# Calculated minimum direct gap and volume per atom of crystals that contain phosphorus

Each of the 19 crystals that contain phosphorus in the table was calculated with PBEsol in Quantum ESPRESSO, and the columns give the resulting minimum direct gap and volume per atom.

| crystal | structure | minimum direct gap (eV) | volume per atom (Å³) |
|---|---|---|---|
| SrCa2P2O8 | R-3m | 5.45 | 11.679 |
| BaLi2MgP2O8 | P-3m1 | 4.95 | 11.896 |
| AlGaB2P4 | P-42m | 0.61 | 15.562 |
| ScGaP2O8 | P-4 | 5.05 | 16.994 |
| Al2BP3 | I-4m2 | 0.89 | 17.229 |
| CsCdP3O6 | R3 | 3.28 | 17.289 |
| SrLi4P2 | R-3m | 1.74 | 17.322 |
| LiMgP | half-Heusler | 2.43 | 17.724 |
| AlP | zinc blende | 3.13 | 20.430 |
| LiZnPS4 | I-4 | 2.99 | 20.751 |
| AlGa3AsP3 | Cm | 1.45 | 20.798 |
| Al3GaAs2P2 | P-4m2 | 1.38 | 21.554 |
| Ga4SbAsP2 | Cm | 0.24 | 22.607 |
| Ca2PH | P3m1 | 1.64 | 23.780 |
| ZnIn4P4S | R3m | 0.50 | 24.253 |
| GaIn3AsP3 | Pmm2 | 0.37 | 24.563 |
| AlIn5As2P4 | P3m1 | 0.42 | 25.350 |
| Al3Sb2P | P3m1 | 0.26 | 26.012 |
| In3AsP2 | I-4m2 | 0.21 | 26.257 |

The largest volume per atom in the table belongs to In3AsP2 (26.257 Å³), the smallest to SrCa2P2O8 (11.679 Å³). Where the minimum direct gap is larger, the volume per atom is usually smaller. Against this tendency, LiZnPS4 combines a larger minimum direct gap than AlGaB2P4 (2.99 eV against 0.61 eV) with a volume per atom that is larger (20.751 Å³ against 15.562 Å³). For the 4 crystals that contain oxygen, the mean volume per atom comes to 14.465 Å³. The remaining crystals average 21.613 Å³.